# Data set: volume per atom, density and band gap of crystals that contain cadmium

We calculate the volume per atom, density and band gap of 12 crystals that contain cadmium with rSCAN, running GPAW, and collect the results in this table. The calculations do not produce the mean atomic mass. We compute it from the formula.

| crystal | structure | mean atomic mass (u) | volume per atom (Å³) | density (g/cm³) | band gap (eV) |
|---|---|---|---|---|---|
| CdS | zinc blende | 72.2 | 25.2 | 4.76 | 1.5 |
| RbCdF3 | cubic perovskite | 51.0 | 17.1 | 4.96 | 3.9 |
| CdSe | zinc blende | 95.7 | 28.7 | 5.54 | 1.0 |
| Cd2TeSe | P3m1 | 107.8 | 31.8 | 5.63 | 0.6 |
| CsCdF3 | cubic perovskite | 60.5 | 17.8 | 5.65 | 4.1 |
| CdTe | zinc blende | 120.0 | 35.0 | 5.70 | 1.1 |
| CdPbTe2 | P3m1 | 143.7 | 40.8 | 5.85 | 1.0 |
| CdHgS2 | P3m1 | 94.3 | 25.7 | 6.08 | 0.6 |
| CdO | zinc blende | 64.2 | 16.2 | 6.57 | 0.0 |
| CdHgTeSe | R3m | 129.9 | 32.2 | 6.70 | 0.0 |
| CdSe | NiAs type | 95.7 | 23.2 | 6.85 | 0.5 |
| CdAg | CsCl type | 110.1 | 18.7 | 9.80 | 0.0 |

The series CdO 0.0 eV, CdS 1.5 eV, CdSe (zinc blende) 1.0 eV, CdTe 1.1 eV replaces one element by the next one down its group, and the band gap changes direction along the way. A higher density generally goes with a smaller band gap in this table. The tendency does not hold for CsCdF3 and CdS. Although CsCdF3 has a higher density (5.65 g/cm³, against 4.76 g/cm³ for CdS), its band gap of 4.1 eV is larger than the 1.5 eV of CdS. Nearly equal densities (5.63 g/cm³ for Cd2TeSe, 5.65 g/cm³ for CsCdF3) go with clearly different band gaps (0.6 eV and 4.1 eV).